Crystals of space group I-42d compared by longitudinal speed of sound and elastic constant C33

The values in the following table, the longitudinal speed of sound and elastic constant C33 of 15 crystals of space group I-42d, were obtained from PET-OMat-S calculations in UPET.

| crystal | longitudinal speed of sound (km/s) | C33 (GPa) |
|---|---|---|
| AgPN2 | 6.79 | 243 |
| BeSiAs2 | 6.12 | 132 |
| GaCuS2 | 5.34 | 103 |
| Ga2SiS | 5.45 | 100 |
| ZnGeAs2 | 4.61 | 93 |
| In2AsP | 4.28 | 78 |
| LiGaS2 | 5.15 | 65 |
| GaAgSe2 | 3.71 | 61 |
| In2GeTe | 3.37 | 53 |
| LiInSe2 | 3.37 | 45 |
| Tl2GeTe | 2.61 | 41 |
| GeSe2 | 2.54 | 26 |
| NaGaSe2 | 3.27 | 24 |
| SnSe2 | 1.90 | 21 |
| HfSe2 | 1.65 | 17 |

Among these crystals, HfSe2 has the lowest longitudinal speed of sound, 1.65 km/s, and AgPN2 the highest, 6.79 km/s. Crystals with a higher elastic constant C33 tend to have a higher longitudinal speed of sound as well.

GaCuS2 and Ga2SiS provide a counterexample. The elastic constant C33 of GaCuS2 is higher (103 GPa against 100 GPa), but the longitudinal speed of sound of GaCuS2 is lower (5.34 km/s against 5.45 km/s). The 6 crystals that contain selenium have a mean longitudinal speed of sound of 2.74 km/s, against 4.86 km/s for the others.